This table holds transverse speed of sound, Poisson's ratio and elastic constant C44 of 12 crystals of space group I-4 that contain oxygen. Each value is a PBEsol result from VASP 6.6.1.

| crystal | transverse speed of sound (km/s) | Poisson's ratio | C44 (GPa) |
|---|---|---|---|
| ScAsO4 | 1.9 | 0.1980 | 4.6 |
| LiSnBO4 | 3.1 | 0.2867 | 47.2 |
| BSbO4 | 2.2 | 0.2533 | 22.6 |
| Ga2CdO4 | 2.2 | 0.3560 | 39.8 |
| BNO4 | 5.7 | 0.1827 | 133.1 |
| BPO4 | 4.7 | 0.1094 | 61.2 |
| ZrHfSiGeO8 | 3.8 | 0.3162 | 81.7 |
| Zn4SiGeO8 | 2.8 | 0.3602 | 60.9 |
| ZnSO4 | 1.9 | 0.2567 | 14.6 |
| BeMoO4 | 3.4 | 0.3520 | 36.3 |
| BAsO4 | 3.4 | 0.1896 | 48.1 |
| BBiO4 | 1.4 | 0.3151 | 15.1 |

The elastic constant C44 ranges from 4.6 GPa for ScAsO4 to 133.1 GPa for BNO4. Sorting by elastic constant C44 brings out a trend. A higher elastic constant C44 generally means a higher transverse speed of sound. The tendency does not always hold. For Zn4SiGeO8, the elastic constant C44 is higher than for BeMoO4 (60.9 GPa against 36.3 GPa), and still its transverse speed of sound is lower (2.8 km/s against 3.4 km/s). Only one element changes in the series BNO4 133.1 GPa, BPO4 61.2 GPa, BAsO4 48.1 GPa, BSbO4 22.6 GPa, BBiO4 15.1 GPa. The elastic constant C44 falls at every step down the group.